Crystals that contain niobium: calculated density of states near the Fermi level, mean nearest-neighbour distance and formation energy

For 9 crystals that contain niobium, we calculated the density of states near the Fermi level, mean nearest-neighbour distance and formation energy with r2SCAN, using VASP 6.6.1, and the results are collected in the table below.

```
crystal     structure  DOS within 0.2 eV of the Fermi level (states/eV per atom)  mean nearest-neighbour distance (Å)  formation energy (eV/atom)
NbW2Mo3          C2/m                                                        0.4                               2.7437                       -0.05
Nb3AlPtMo3         R3                                                        1.1                               2.5867                       -0.28
NbCu6Mo        P4/mmm                                                        0.4                               2.5460                        0.22
NbCo6W         P4/mmm                                                        0.9                               2.5096                        0.06
ZrNb2CN2         Immm                                                        0.3                               2.2120                       -1.27
Ta2NbVC4       P4/mmm                                                        0.4                               2.2054                       -0.65
Nb3WMo2C3        P3m1                                                        0.4                               2.1506                       -0.38
Ti2NbCN2         Imm2                                                        0.3                               2.1261                       -1.50
KNbZnWO6        F-43m                                                        0.3                               2.1195                       -2.18
```

The formation energy and the mean nearest-neighbour distance largely move together, so a higher formation energy mostly comes with a larger mean nearest-neighbour distance. Compare NbCu6Mo with NbW2Mo3. The formation energy is higher for NbCu6Mo (0.22 eV/atom against -0.05 eV/atom), but the mean nearest-neighbour distance of NbCu6Mo is smaller (2.5460 Å against 2.7437 Å).

The comparison of NbCo6W with Nb3AlPtMo3 departs from the tendency as well, since NbCo6W has the higher formation energy, 0.06 eV/atom compared with -0.28 eV/atom, while its mean nearest-neighbour distance is smaller, at 2.5096 Å against 2.5867 Å. The 4 crystals that contain molybdenum have a mean formation energy of -0.12 eV/atom, while the others average -1.11 eV/atom.